## Crystals that contain calcium compared by c-axis lattice thermal conductivity at 300 K, Poisson's ratio and elastic constant C13

Here we collect calculated values of the c-axis lattice thermal conductivity at 300 K, Poisson's ratio and elastic constant C13 for 6 crystals that contain calcium. Every value comes from PET-OMat-S calculations run in UPET.

```
crystal     structure  c-axis lattice thermal conductivity at 300 K (W/(m K))  Poisson's ratio  C13 (GPa)
Ca2PCl           R-3m                                                     1.3             0.26         17
CaClF          P4/nmm                                                     1.4             0.29         40
BaCaLi2Sb2      P-3m1                                                     1.6             0.19         16
CaMg2AsP         P3m1                                                     3.9             0.21         25
CaMg2Sb2        P-3m1                                                     4.2             0.25         22
CaAs2O6         P-31m                                                     5.5             0.28         50
```

The elastic constant C13 ranges from 16 GPa for BaCaLi2Sb2 up to 50 GPa for CaAs2O6. As a general trend, a crystal with a higher Poisson's ratio tends to have a higher elastic constant C13 too. One case running against this is Ca2PCl, whose Poisson's ratio (0.26) exceeds that of CaMg2AsP (0.21) while its elastic constant C13 (17 GPa) is lower than that of CaMg2AsP (25 GPa).